Computed values of bulk modulus, shear modulus, mean nearest-neighbour distance and minimum optical phonon frequency across crystals of space group P2_1/c that contain oxygen

For 10 crystals of space group P2_1/c that contain oxygen, the bulk modulus, shear modulus, mean nearest-neighbour distance and minimum optical phonon frequency were calculated with SevenNet-0+D3(BJ) using SevenNet. The results are collected in the following table.

```json
[
  {"crystal": "YScAl2O6", "bulk modulus (GPa)": 145, "shear modulus (GPa)": 67, "mean nearest-neighbour distance (Å)": 1.8402, "min. optical phonon at Γ (cm⁻¹)": -63.57},
  {"crystal": "Sc2ZnSiO6", "bulk modulus (GPa)": 183, "shear modulus (GPa)": 72, "mean nearest-neighbour distance (Å)": 1.8748, "min. optical phonon at Γ (cm⁻¹)": 107.64},
  {"crystal": "LuScAl2O6", "bulk modulus (GPa)": 151, "shear modulus (GPa)": 71, "mean nearest-neighbour distance (Å)": 1.8425, "min. optical phonon at Γ (cm⁻¹)": -80.35},
  {"crystal": "ScAl2BiO6", "bulk modulus (GPa)": 128, "shear modulus (GPa)": 56, "mean nearest-neighbour distance (Å)": 1.8454, "min. optical phonon at Γ (cm⁻¹)": -67.08},
  {"crystal": "La2ZrPbO6", "bulk modulus (GPa)": 83, "shear modulus (GPa)": 34, "mean nearest-neighbour distance (Å)": 2.2255, "min. optical phonon at Γ (cm⁻¹)": -51.77},
  {"crystal": "SrLa2ZrO6", "bulk modulus (GPa)": 95, "shear modulus (GPa)": 45, "mean nearest-neighbour distance (Å)": 2.1886, "min. optical phonon at Γ (cm⁻¹)": 70.78},
  {"crystal": "ScAl2InO6", "bulk modulus (GPa)": 148, "shear modulus (GPa)": 66, "mean nearest-neighbour distance (Å)": 1.8410, "min. optical phonon at Γ (cm⁻¹)": -58.94},
  {"crystal": "LaScAl2O6", "bulk modulus (GPa)": 121, "shear modulus (GPa)": 58, "mean nearest-neighbour distance (Å)": 1.8406, "min. optical phonon at Γ (cm⁻¹)": -59.79},
  {"crystal": "CaLa2ZrO6", "bulk modulus (GPa)": 127, "shear modulus (GPa)": 56, "mean nearest-neighbour distance (Å)": 2.1673, "min. optical phonon at Γ (cm⁻¹)": 17.44},
  {"crystal": "MgNb2O6", "bulk modulus (GPa)": 133, "shear modulus (GPa)": 58, "mean nearest-neighbour distance (Å)": 1.9297, "min. optical phonon at Γ (cm⁻¹)": 73.09}
]
```

The mean nearest-neighbour distance ranges from 1.8402 Å for YScAl2O6 to 2.2255 Å for La2ZrPbO6. As a rule, the crystals whose shear modulus is higher are those whose mean nearest-neighbour distance is smaller. The tendency is not without exceptions. One departure from the trend concerns Sc2ZnSiO6 and LaScAl2O6. With a shear modulus of 72 GPa, Sc2ZnSiO6 lies above LaScAl2O6 at 58 GPa, but its mean nearest-neighbour distance, 1.8748 Å, is larger than that of LaScAl2O6, 1.8406 Å. By convention, imaginary phonon frequencies appear in the table below as negative values, and a structure with such a mode is not stable in this form.